The table lists the formation energy, minimum optical phonon frequency and Poisson's ratio of 8 crystals of four elements, calculated with PET-MAD-S 1.6+D3(BJ) in UPET.

```
crystal    structure  formation energy (eV/atom)  min. optical phonon at Γ (cm⁻¹)  Poisson's ratio
K4Ag2BiAs       Amm2                      -0.464                               56             0.33
In3SbAsP        Imm2                      -0.280                               46             0.30
ScGaInN3        P3m1                      -0.832                              110             0.29
Al5SbAs3P       Imm2                      -0.516                               63             0.26
YScInN3         Imm2                      -1.439                              131             0.25
BiAsN2F2        C2/c                      -0.732                               64             0.24
NbReMoS6          Cm                      -1.018                              109             0.23
AlB5PN5           Cm                      -1.026                               39             0.21
```

The highest Poisson's ratio in the table belongs to K4Ag2BiAs (0.33), the lowest to AlB5PN5 (0.21). Formation energy and Poisson's ratio tend to rise together in this table.

Compare NbReMoS6 with YScInN3: formation energy -1.018 eV/atom against -1.439 eV/atom, Poisson's ratio 0.23 against 0.25. The formation energy of NbReMoS6 is higher, yet its Poisson's ratio is lower. Averaged over the 4 crystals that contain arsenic, the Poisson's ratio is 0.28. For the remaining crystals it is 0.24.